**Crystals that contain arsenic compared by density, formation energy and mean nearest-neighbour distance**

Calculations with PBE in VASP 6.6.1 give the density, formation energy and mean nearest-neighbour distance of the 19 crystals that contain arsenic collected in the table. Note the difference in kind: the mean atomic mass comes from the formula, not from the calculations.

```
crystal         structure  density (g/cm³)  formation energy (eV/atom)  mean nearest-neighbour distance (Å)  mean atomic mass (u)
Al6Ga2As7P             Cm              3.8                       -0.46                                 2.46                  53.5
Al4GaAs5              R3m              3.9                       -0.46                                 2.48                  55.2
Al2SbAs            Pca2_1              3.9                       -0.30                                 2.54                  62.7
Al2Ga2InAs2P3          Cm              4.0                       -0.41                                 2.42                  55.1
Al3Ga3As5P           P3m1              4.2                       -0.42                                 2.46                  58.0
MgSnAs2               R3m              4.2                       -0.26                                 2.61                  73.2
GaSb3As4              R3m              4.4                        0.03                                 2.64                  91.8
AlGa2As2N           I-4m2              4.8                       -0.18                                 2.28                  55.0
InBAsP         I2_12_12_1              5.0                        0.13                                 2.22                  57.9
Ga2In2As3P            R3m              5.0                       -0.27                                 2.52                  78.1
Ag2As2PBr          Pmn2_1              5.1                        0.05                                 2.48                  79.4
GaIn6As6P            Imm2              5.2                       -0.24                                 2.63                  88.5
Ga3InSb2As2          P3m1              5.2                       -0.16                                 2.60                  89.7
In5Sb2As3              Cm              5.4                       -0.18                                 2.72                 104.2
Ga5SbAsPN2             Cm              5.4                       -0.13                                 2.16                  60.4
Nb4As3N                C2              7.8                       -0.50                                 2.46                  76.3
ErAs            rock salt              8.1                       -1.30                                 2.92                 121.1
Ti2InFe4As           R-3m              8.2                       -0.26                                 2.46                  63.6
SrPt2As2           P4/nmm             10.1                       -0.76                                 2.71                 125.5
```

The highest formation energy in the table belongs to InBAsP, at 0.13 eV/atom, and the lowest to ErAs, at -1.30 eV/atom. Knowing the mean nearest-neighbour distance of a crystal in this table tells us little about its formation energy. Compare In5Sb2As3 and SrPt2As2. Their mean nearest-neighbour distance is almost equal, at 2.72 Å and 2.71 Å, whereas the formation energy is -0.18 eV/atom for the one and -0.76 eV/atom for the other.